The table below lists the volume per atom, formation energy and density of states near the Fermi level of 11 crystals that contain tin, calculated with r2SCAN in the unnamed code. The mean atomic mass is not a calculated result. It follows directly from the chemical formula.

```
crystal,structure,volume per atom (Å³),formation energy (eV/atom),DOS within 0.2 eV of the Fermi level (states/eV per atom),mean atomic mass (u)
La4InSnPb4,P4/m,32.073,-0.699,0.517,161.8
CuAuPd2Sn2,P-3m1,17.136,-0.218,0.251,118.5
Ag2Sn,R-3m,20.198,0.122,0.284,111.5
Ag5PdSn2,Pmm2,18.250,-0.070,0.277,110.4
Cu3AuSn4,P-3m1,19.614,-0.034,0.310,107.8
CuAg2Sn,Pmm2,17.317,0.088,0.253,99.5
Ni3Ag3Sn2,P-4m2,15.438,0.064,0.490,92.1
Co2NiCuSn4,C2/m,17.191,0.020,0.579,89.4
Cu2AgSn,Amm2,15.768,0.099,0.252,88.4
Ga3Sn,Cm,22.065,0.071,0.239,82.0
SnP3,R-3m,21.259,-0.026,0.215,52.9
```

La4InSnPb4 has the largest volume per atom in the set, at 32.073 Å³, while the smallest volume per atom belongs to Ni3Ag3Sn2, at 15.438 Å³. Across the table, the formation energy does not follow the volume per atom in any obvious way. For the other crystals the mean volume per atom is 21.556 Å³, whereas the 5 crystals that contain silver average 17.394 Å³.